**Table of minimum direct gap, electron affinity and mean nearest-neighbour distance: films with (11-20) faces that contain nitrogen**

This table holds the minimum direct gap, electron affinity and mean nearest-neighbour distance of 9 films with (11-20) faces that contain nitrogen. All values were computed in VASP at the r2SCAN level.

```
crystal         crystal structure   film  minimum direct gap (eV)  electron affinity (eV)  mean nearest-neighbour distance (Å)
InAlN2(11-20)                 R3m  6.6 Å                     1.49                     4.1                               1.8968
Al2PN(11-20)                 P3m1  6.9 Å                     1.99                     3.5                               1.9551
CdSiSbN(11-20)               P3m1  3.9 Å                     1.97                     3.2                               1.9838
NaTaN2(11-20)                R-3m  7.8 Å                     1.14                     2.7                               2.1170
ScAl3N4(11-20)               P3m1  4.8 Å                     2.35                     2.5                               1.8562
AlBN2(11-20)                  R3m  5.7 Å                     3.33                     2.3                               1.5470
ScAlN2(11-20)                 R3m  9.8 Å                     2.40                     2.0                               1.9128
Ca2BrN(11-20)                R-3m  3.7 Å                     1.41                     1.6                               2.4017
CaCN2(11-20)                 R-3m  5.6 Å                     3.21                     1.3                               1.5090
```

No crystal here has a minimum direct gap above that of AlBN2(11-20), which is 3.33 eV, and none has one below that of NaTaN2(11-20), which is 1.14 eV. Sorting by minimum direct gap roughly sorts by mean nearest-neighbour distance as well, but in the opposite direction. Compare Al2PN(11-20) and InAlN2(11-20): the minimum direct gap is 1.99 eV for Al2PN(11-20) and 1.49 eV for InAlN2(11-20), while the mean nearest-neighbour distance is 1.9551 Å and 1.8968 Å. So here the larger minimum direct gap goes with the larger mean nearest-neighbour distance.